Computed lattice parameter a and formation energy of selected crystals of space group Pm-3n

This table gives lattice parameter a and formation energy for 10 crystals of space group Pm-3n. None of these values are measured. They come from SevenNet-0 calculations carried out in SevenNet 0.13.0.

```
crystal   a (Å)  formation energy (eV/atom)
Co3As    4.5159                       0.050
VPb3     5.9856                       0.450
Nb3Ga    5.1959                      -0.187
V3Au     4.8807                      -0.040
Ta3Au    5.2485                      -0.067
Nb3Rh    5.1853                      -0.283
Nb3Sb    5.3124                      -0.234
V3Ni     4.6794                      -0.186
Nb3Au    5.2578                      -0.091
V3Ir     4.7857                      -0.473
```

Sorting the table by lattice parameter a does not bring the formation energy into any recognizable order.